# Table of energy above the bulk and minimum direct gap for sheets that contain arsenic

The table lists the energy above the bulk and minimum direct gap of 11 sheets that contain arsenic. I calculated all values with PBE+D3(BJ) in VASP 6.6.1.

```
crystal               form  energy above the bulk (J/m²)  minimum direct gap (eV)
MoAsF         single layer                         0.427                     1.44
ScAsTeSe2     single layer                         0.629                     1.26
Bi3AsSe6      single layer                         0.393                     1.20
SbAsTe2Se     single layer                         0.466                     0.87
SiGe5AsP5         3 layers                         0.515                     0.85
In2Bi2As3Br3  single layer                         0.426                     0.76
GaB3AsN3      single layer                         0.418                     0.73
SbAsP2        single layer                         0.680                     0.62
SbAsTe2S          3 layers                         0.458                     0.56
Cd2AsI        single layer                         0.268                     0.34
AsP               2 layers                         0.659                     0.27
```

At the top of the minimum direct gap range is MoAsF with 1.44 eV, and at the bottom is AsP with 0.27 eV. There is no clear trend linking the energy above the bulk to the minimum direct gap in these results. For the crystals that contain selenium, 3 in all, the mean minimum direct gap comes to 1.11 eV, against 0.70 eV for the remaining ones.